**Crystals of three elements compared by bulk modulus, mean nearest-neighbour distance and shear modulus**

We calculated the bulk modulus, mean nearest-neighbour distance and shear modulus of 13 crystals of three elements with PET-OMat-S, using UPET 0.3.1, and collected the results in the table below.

| crystal | structure | bulk modulus (GPa) | mean nearest-neighbour distance (Å) | shear modulus (GPa) |
|---|---|---|---|---|
| MgAl3B8 | Fmmm | 182.5 | 1.95 | 118.9 |
| Cr3Pt2Re3 | Amm2 | 258.1 | 2.56 | 111.6 |
| NiReP | Pnma | 253.3 | 2.26 | 103.8 |
| TiTaSi2 | Pmc2_1 | 174.1 | 2.50 | 98.3 |
| Y4InN5 | R-3m | 153.8 | 2.43 | 96.8 |
| NbSiBi | P4/nmm | 110.3 | 2.76 | 75.2 |
| NiAgRu2 | I4/mmm | 206.2 | 2.62 | 60.0 |
| YPdC2 | Amm2 | 131.1 | 1.87 | 58.8 |
| Pd4Si3Ge | P2_1 | 136.1 | 2.46 | 46.7 |
| BaZn2B2 | I4/mmm | 57.3 | 2.43 | 39.5 |
| Ge3SnPb2 | I-4m2 | 40.3 | 2.75 | 21.8 |
| Ag3Au2Bi | R32 | 83.7 | 2.96 | 16.5 |
| Ga2CoTe4 | P-42m | 31.2 | 2.61 | 14.2 |

Crystals with a higher shear modulus tend to have a higher bulk modulus as well, though not in every case. For MgAl3B8 against NiReP it works the other way: the higher shear modulus belongs to MgAl3B8 (118.9 GPa against 103.8 GPa), but the bulk modulus of MgAl3B8 is lower (182.5 GPa against 253.3 GPa). Of all the crystals listed, MgAl3B8 has the highest shear modulus at 118.9 GPa, while Ga2CoTe4 has the lowest at 14.2 GPa.